Minimum optical phonon frequency, Poisson's ratio and elastic constant C33 computed for a set of crystals of space group R-3m that contain ruthenium

The minimum optical phonon frequency, Poisson's ratio and elastic constant C33 given here for 8 crystals of space group R-3m that contain ruthenium are results of SevenNet-l3i5 calculations run in SevenNet 0.13.0.

| crystal | min. optical phonon at Γ (cm⁻¹) | Poisson's ratio | C33 (GPa) |
|---|---|---|---|
| NiRuGe4 | 27.4 | 0.4717 | 172 |
| Al2Cu3Ru3 | 68.2 | 0.4195 | 267 |
| Al4NiRu | 49.0 | 0.4088 | 133 |
| Ru5Si4Ge | 93.7 | 0.4002 | 338 |
| CuRu3 | 80.5 | 0.3779 | 458 |
| Cu3Ru2 | 43.9 | 0.3717 | 274 |
| TiNbAl2Ru4 | 82.8 | 0.3618 | 305 |
| Co3Ru4 | 43.0 | 0.3408 | 460 |

Among these crystals, the Poisson's ratio is highest for NiRuGe4 (0.4717) and lowest for Co3Ru4 (0.3408). In general, the elastic constant C33 is lower where the Poisson's ratio is higher. Ru5Si4Ge has a higher Poisson's ratio than Cu3Ru2, 0.4002 against 0.3717. Its elastic constant C33 is nevertheless higher, 338 GPa against 274 GPa. The tendency likewise fails for CuRu3 and TiNbAl2Ru4. With 0.3779, CuRu3 exceeds TiNbAl2Ru4 (0.3618) in Poisson's ratio, yet the elastic constant C33 of CuRu3 (458 GPa) is higher than that of TiNbAl2Ru4 (305 GPa).